### Mean nearest-neighbour distance, net spin moment per atom and formation energy of crystals that contain platinum

The table below lists the mean nearest-neighbour distance, net spin moment per atom and formation energy of 9 crystals that contain platinum, all calculated with r2SCAN in VASP.

| crystal | mean nearest-neighbour distance (Å) | net moment per atom (μB) | formation energy (eV/atom) |
|---|---|---|---|
| Al6CoPtIr4 (P4/mmm) | 2.5702 | 0.043 | -0.97 |
| Mn3PtO (P-4m2) | 2.1855 | 0.000 | -0.95 |
| V2NiPt5Si8 (Pm) | 2.4049 | 0.228 | -0.56 |
| Al4Co2Pt (Cm) | 2.4830 | 0.253 | -0.54 |
| CrFeNiPt (Pmm2) | 2.5110 | 0.005 | -0.17 |
| Co6NiPt (P-6m2) | 2.4606 | 1.497 | -0.07 |
| CoPt (CsCl type) | 2.6195 | 1.226 | -0.05 |
| MnFe2Pt (P-6m2) | 2.6585 | 2.466 | -0.04 |
| Fe4NiCu2Pt (Amm2) | 2.5154 | 1.579 | -0.02 |

In most cases, the crystals with a larger net spin moment per atom also show a higher formation energy. Exceptions exist. Take V2NiPt5Si8: its net spin moment per atom, 0.228 μB, is larger than that of CrFeNiPt, 0.005 μB. Yet its formation energy, -0.56 eV/atom, is lower than that of CrFeNiPt, -0.17 eV/atom. For formation energy, the extremes are Fe4NiCu2Pt (-0.02 eV/atom), with the highest value, and Al6CoPtIr4 (-0.97 eV/atom), with the lowest value. A mean formation energy of -0.08 eV/atom applies to the 3 crystals that contain iron, against -0.52 eV/atom for all other entries.